# Density and maximum zone-centre phonon frequency without LO shift of crystals of space group R-3

We list below the density and maximum zone-centre phonon frequency without LO shift of 15 crystals of space group R-3. None of these numbers is measured: all come from PBEsol calculations run in the unnamed plane-wave code.

```
crystal    density (g/cm³)  max. phonon at Γ, no LO shift (cm⁻¹)
MgTiF6                 2.7                                 664.3
MgGeS3                 3.4                                 365.5
Al6Ru                  4.2                                 392.8
LiNbO3                 4.4                                 773.7
MgSiSe3                4.6                                 392.4
CaGeO3                 4.6                                 679.3
Li2NbSbO6              5.1                                 823.4
LiAuF6                 5.2                                 615.5
Sr3TeO6                5.4                                 697.2
MnSnO3                 6.2                                 563.0
LiTaO3                 7.0                                 777.0
Ba2LaTaO6              7.2                                 772.8
MgHfO3                 7.3                                 659.9
La2MgHfO6              7.4                                 706.9
Ni5AuSn6               9.4                                 258.2
```

The density and the maximum zone-centre phonon frequency without LO shift do not appear to be related in any clear way here.